**Computed values of maximum gap near the Fermi level and defect formation energy across point defects in crystals that contain antimony**

Calculations with PBEsol in SIESTA were carried out for 11 point defects in crystals that contain antimony. The table gives the resulting maximum gap near the Fermi level and defect formation energy.

```json
[
  {"crystal": "LaPtSb", "crystal structure": "half-Heusler", "defect": "La vacancy, cell of 23 atoms", "max. gap near the Fermi level (eV)": 0.38, "defect formation energy (eV)": 5.61},
  {"crystal": "Al2SbAs", "crystal structure": "P-4m2", "defect": "Sb vacancy, cell of 31 atoms", "max. gap near the Fermi level (eV)": 0.39, "defect formation energy (eV)": 2.71},
  {"crystal": "SbP", "crystal structure": "–", "defect": "Sb vacancy, sheet, cell of 31 atoms", "max. gap near the Fermi level (eV)": 0.27, "defect formation energy (eV)": 0.88},
  {"crystal": "Li2BiSbO6", "crystal structure": "R3", "defect": "Sb interstitial, cell of 41 atoms", "max. gap near the Fermi level (eV)": 1.25, "defect formation energy (eV)": -2.12},
  {"crystal": "Ga3SbAsP", "crystal structure": "Imm2", "defect": "Sb vacancy, cell of 29 atoms", "max. gap near the Fermi level (eV)": 0.35, "defect formation energy (eV)": 1.41},
  {"crystal": "InAlSb2", "crystal structure": "Pmn2_1", "defect": "In-on-Al antisite, cell of 32 atoms", "max. gap near the Fermi level (eV)": 0.50, "defect formation energy (eV)": 0.14},
  {"crystal": "Ba2LaSbO6", "crystal structure": "R-3", "defect": "Sb-on-La antisite, cell of 40 atoms", "max. gap near the Fermi level (eV)": 2.36, "defect formation energy (eV)": 5.91},
  {"crystal": "Ga4SbAsP2", "crystal structure": "I-4", "defect": "Sb-on-P antisite (site 2 of 2), cell of 32 atoms", "max. gap near the Fermi level (eV)": 0.76, "defect formation energy (eV)": 0.89},
  {"crystal": "Na3SbSe4", "crystal structure": "I-43m", "defect": "Sb-on-Na antisite, cell of 32 atoms", "max. gap near the Fermi level (eV)": 0.37, "defect formation energy (eV)": 2.33},
  {"crystal": "Na3SbO3", "crystal structure": "I-43m", "defect": "Sb vacancy, cell of 27 atoms", "max. gap near the Fermi level (eV)": 2.32, "defect formation energy (eV)": 7.59},
  {"crystal": "Sb2S3", "crystal structure": "–", "defect": "Sb-on-S antisite (3-fold site), sheet, cell of 30 atoms", "max. gap near the Fermi level (eV)": 0.78, "defect formation energy (eV)": 1.27}
]
```

At the two ends of the range in defect formation energy are the Sb interstitial in Li2BiSbO6, with -2.12 eV, and the Sb vacancy in Na3SbO3, with 7.59 eV. The maximum gap near the Fermi level and the defect formation energy do not appear to be related in any systematic way here. All defects are treated as neutral, and their energies refer to atoms exchanged with the pure elements.